Table of substitution energy and change in volume per atom for point defects in crystals that contain sulfur

This table lists the substitution energy and change in volume per atom of 11 point defects in crystals that contain sulfur, which I calculated with MACE-MPA-0 in MACE 0.3.16.

| crystal | crystal structure | defect | substitution energy (eV) | change in volume (%) |
|---|---|---|---|---|
| Cr2HgS4 | spinel | Ga-doped, cell of 28 atoms | −0.84 | −1.319 |
| GeSnSeS3 | C2/m | Br-doped, cell of 24 atoms | −0.59 | 2.847 |
| BaPbSeS | R3m | Ca-doped, cell of 28 atoms | 0.06 | −1.615 |
| Ag3SbS3 | R3c | Si-doped, cell of 28 atoms | 0.11 | −1.058 |
| Cu2GeS3 | Imm2 | Cl-doped, cell of 30 atoms | 0.19 | 2.397 |
| ZnS | P6_3mc | Se-doped, cell of 48 atoms | 0.27 | 0.698 |
| Mg3TeSeS | P3m1 | Cd-doped, cell of 24 atoms | 1.37 | 0.887 |
| CdS | R3m | Au-doped, −0.75% biaxial strain in the (111) plane, cell of 32 atoms | 1.78 | −0.188 |
| Zn3Al2S6 | R3 | As-doped, cell of 33 atoms | 2.06 | 1.234 |
| Ag2S | Cmcm | N-doped, cell of 24 atoms | 2.77 | −3.996 |
| CaPbS2 | R-3m | Bi-doped, cell of 28 atoms | 4.09 | 0.871 |

I could not find a clear link between the substitution energy and the change in volume per atom in these data. I find the highest substitution energy for Bi-doped CaPbS2 (4.09 eV) and the lowest substitution energy for Ga-doped Cr2HgS4 (−0.84 eV).